The table lists the minimum direct gap and birefringence of 6 crystals that contain calcium, as calculated at the r2SCAN+D4 level with the unnamed code.

| crystal | structure | minimum direct gap (eV) | birefringence, extraordinary less ordinary index |
|---|---|---|---|
| Ca2SiO4 | I4/mmm | 5.721 | 0.01 |
| CaO | rock salt | 4.571 | 0.00 |
| CaF2 | fluorite | 8.328 | 0.00 |
| Ca2MgO3 | P-3m1 | 5.234 | 0.00 |
| Ca2CdO3 | P-3m1 | 3.330 | −0.03 |
| Ca2ZnO3 | P-3m1 | 4.018 | −0.04 |

A larger minimum direct gap is, in most cases, accompanied by a higher birefringence. Not every pair fits. For CaF2 the minimum direct gap is 8.328 eV and the birefringence is 0.00. For Ca2SiO4 they are 5.721 eV and 0.01. The birefringence of CaF2 is lower, although its minimum direct gap is larger. The highest birefringence in the table is found for Ca2SiO4 (0.01), and the lowest for Ca2ZnO3 (-0.04).